Crystals that contain iron and their calculated maximum zone-centre phonon frequency without LO shift, minimum optical phonon frequency and Young's modulus

For 11 crystals that contain iron, the table gives the maximum zone-centre phonon frequency without LO shift, minimum optical phonon frequency and Young's modulus as obtained from PET-OMat-S calculations carried out with UPET.

| crystal | structure | max. phonon at Γ, no LO shift (cm⁻¹) | min. optical phonon at Γ (cm⁻¹) | Young's modulus (GPa) |
|---|---|---|---|---|
| Ga2FeMoGe2 | P-4m2 | 245.17 | 55.05 | 97.52 |
| Fe4Pd | I4/mmm | 274.00 | 113.67 | 129.93 |
| BaFe2SnO6 | P4/mmm | 562.40 | -144.88 | 139.34 |
| Fe3CoAg4Pt4 | Pmm2 | 223.59 | 51.45 | 145.71 |
| InFe2Co4Ge | P4/nmm | 271.60 | 84.66 | 164.05 |
| Fe6CoPd | Amm2 | 294.62 | 119.23 | 188.17 |
| FeNi6Sb | P4/mmm | 272.80 | 112.59 | 195.28 |
| FeNi6Pt | Pmm2 | 268.68 | 116.52 | 201.26 |
| FeNi2Pt2 | Imm2 | 241.05 | 89.46 | 202.13 |
| HfFe6Si6 | P6/mmm | 469.14 | 108.46 | 225.34 |
| LuFe4P12 | Im-3 | 403.65 | 42.21 | 278.12 |

The minimum optical phonon frequency ranges from -144.88 cm⁻¹ for BaFe2SnO6 to 119.23 cm⁻¹ for Fe6CoPd. The minimum optical phonon frequency does not follow the Young's modulus in any recognisable way here. In the table, imaginary phonon frequencies are listed as negative numbers. Where one appears, the structure cannot be considered stable in this form.